# Distance to the site's neighbours, density of states near the Fermi level and change in volume per atom of point defects in crystals that contain gold

The table below holds calculated values of distance to the site's neighbours, density of states near the Fermi level and change in volume per atom for 15 point defects in crystals that contain gold. All of them come from PBEsol runs in VASP.

```
crystal,crystal structure,defect,mean distance to neighbours (Å),DOS within 0.4 eV of the Fermi level (states/eV per atom),change in volume (%)
Mg2Au3,P-3m1,16.7% Pb,3.088,0.3,2.40
AgAu3,Cu3Au type,"Pb-doped, cell of 32 atoms",2.960,0.3,1.69
La2AuPt,Amm2,25% Sr,3.142,0.7,0.95
LaAu,Cmcm,"K-doped, cell of 24 atoms",3.293,0.8,0.73
YAuSn,P6_3mc,8.33% Cd,2.967,0.3,0.42
InAuTe2,R3m,"Ag-doped, cell of 28 atoms",2.725,0.2,0.16
Mn2Co3Au3,P-4m2,16.7% Ni,2.618,0.8,-0.02
ZnAu5Pt6,P-6m2,20% Ag,2.814,0.5,-0.33
Au3Pt4,R-3m,25% Pd,2.790,1.0,-0.38
InAu3,Pmmn,25% Cd,2.927,0.3,-0.56
Al2Au,antifluorite,"Pt-doped, cell of 24 atoms",2.543,0.3,-0.62
Na4MgAu,I422,"Cd-doped, cell of 24 atoms",2.768,0.4,-0.63
AuPt3,Cu3Au type,"Cu-doped, cell of 32 atoms",2.740,1.1,-1.01
In2Au,antifluorite,"Si-doped, cell of 24 atoms",2.661,0.3,-1.36
MnAuSb,half-Heusler,25% Co,2.720,0.8,-1.99
```

Of all entries, Mg2Au3 with 16.7% Pb reaches the largest change in volume per atom (2.40 %), while MnAuSb with 25% Co stays at the smallest (−1.99 %). The table shows a tendency for the distance to the site's neighbours to increase with the change in volume per atom. Compare Mn2Co3Au3 with 16.7% Ni with Cd-doped Na4MgAu: Mn2Co3Au3 with 16.7% Ni has the larger change in volume per atom (−0.02 % versus −0.63 %) but the smaller distance to the site's neighbours (2.618 Å versus 2.768 Å).